## Crystals with the wurtzite structure: calculated minimum optical phonon frequency, bulk modulus, shear modulus and lattice parameter c

The following table reports the minimum optical phonon frequency, bulk modulus, shear modulus and lattice parameter c of 9 crystals with the wurtzite structure. All values were computed at the MACE-MPA-0 level with MACE.

| crystal | min. optical phonon at Γ (cm⁻¹) | bulk modulus (GPa) | shear modulus (GPa) | c (Å) |
|---|---|---|---|---|
| GaP | 83.6 | 81 | 42.13 | 6.392 |
| MgTe | 36.5 | 34 | 12.13 | 7.513 |
| InP | 59.4 | 65 | 28.24 | 6.925 |
| ZnO | 92.9 | 131 | 40.12 | 5.319 |
| BAs | 135.7 | 165 | 81.88 | 5.640 |
| BeO | 304.9 | 187 | 123.42 | 4.432 |
| MgO | 179.7 | 120 | 49.90 | 5.176 |
| CdTe | 27.4 | 33 | 11.72 | 7.704 |
| AlSb | 52.9 | 52 | 24.27 | 7.167 |

The bulk modulus is highest for BeO (187 GPa) and lowest for CdTe (33 GPa). The bulk modulus tends to be higher where the minimum optical phonon frequency is higher, although the trend is not strict. Not all crystals follow this pattern. The minimum optical phonon frequency is higher for MgO (179.7 cm⁻¹) than for ZnO (92.9 cm⁻¹), whereas the bulk modulus of MgO (120 GPa) is lower than that of ZnO (131 GPa).